# Properties of crystals of space group P3m1 that contain gold: densities of states near the Fermi level

The following entries cover 7 crystals of space group P3m1 that contain gold. Their densities of states near the Fermi level are calculated values, obtained with r2SCAN in VASP. The geometries were taken from an earlier relaxation with PBE. The mean atomic mass requires no calculation beyond the formula itself.

```
crystal	DOS within 0.2 eV of the Fermi level (states/eV per atom)	mean atomic mass (u)
AlAuSe2	0.16	95.47
GaAuSe2	0.21	106.16
InAuSe2	0.18	117.43
InCuAu	0.30	125.11
InAuTe2	0.20	141.75
InAu	0.40	155.89
InAgAu3	0.32	162.72
```

As a rule, though not without exceptions, the crystals whose density of states near the Fermi level is higher also have the higher mean atomic mass. Compared with InAuSe2, GaAuSe2 has the higher density of states near the Fermi level (0.21 states/eV per atom against 0.18 states/eV per atom) and yet the lower mean atomic mass (106.16 u against 117.43 u). Splitting the table gives a mean density of states near the Fermi level of 0.18 states/eV per atom for the 3 crystals that contain selenium and of 0.30 states/eV per atom for all others. The density of states near the Fermi level ranges from 0.16 states/eV per atom for AlAuSe2 to 0.40 states/eV per atom for InAu. Descending a group in one element gives the series AlAuSe2 0.16 states/eV per atom, GaAuSe2 0.21 states/eV per atom, InAuSe2 0.18 states/eV per atom, yet the density of states near the Fermi level follows no single direction.